Crystals that contain ruthenium: calculated net spin moments per atom

The table below contains 17 crystals that contain ruthenium, together with their net spin moments per atom as calculated in SIESTA with PBE. The structures entering these calculations were taken from an earlier relaxation with PBEsol. The mean atomic mass is given by the formula of each crystal and does not come from the calculations.

```
crystal             mean atomic mass (u)  net moment per atom (μB)
CoNiPt4Ru2 (R-3m)                 137.51                      0.49
Ni2Pt2RhRu (C2)                   118.59                      0.27
CoRu2Sn (P4_2/mmc)                 94.95                      0.63
Co7Rh3Ru2 (P321)                   76.95                      0.81
Mn3In2Ru3C2 (Pmmm)                 72.17                      0.77
V2FeRu (P4/mmm)                    64.70                      0.31
NaRu3Si2 (P6/mmm)                  63.73                      0.24
AlCo2Ru (Heusler)                  61.48                      1.02
Ba2LaRuO6 (R-3)                    61.06                      0.30
LiRu3Si2 (P6/mmm)                  61.05                      0.18
Ba2RuSnO6 (P4/mmm)                 59.04                      0.13
TaRuO4 (Cmmm)                      57.67                      0.07
NaLaTaRuO6 (F-43m)                 53.99                      0.09
Sr2NbRuO6 (P4/mmm)                 46.52                      0.05
NbRuO4 (P2_1/c)                    43.00                      0.05
NbRuO4 (Cmmm)                      43.00                      0.00
NbV2RuO8 (Cm)                      35.32                      0.09
```

The net spin moment per atom ranges from 0.00 μB for NbRuO4 (Cmmm) to 1.02 μB for AlCo2Ru. In most cases, the crystals with a larger net spin moment per atom are also those with a higher mean atomic mass. The tendency does not hold for every pair. For AlCo2Ru, the net spin moment per atom is larger than for Ni2Pt2RhRu (1.02 μB and 0.27 μB), but the mean atomic mass is lower (61.48 u and 118.59 u). For the 4 crystals that contain cobalt, the net spin moment per atom averages 0.74 μB. The other crystals average 0.20 μB.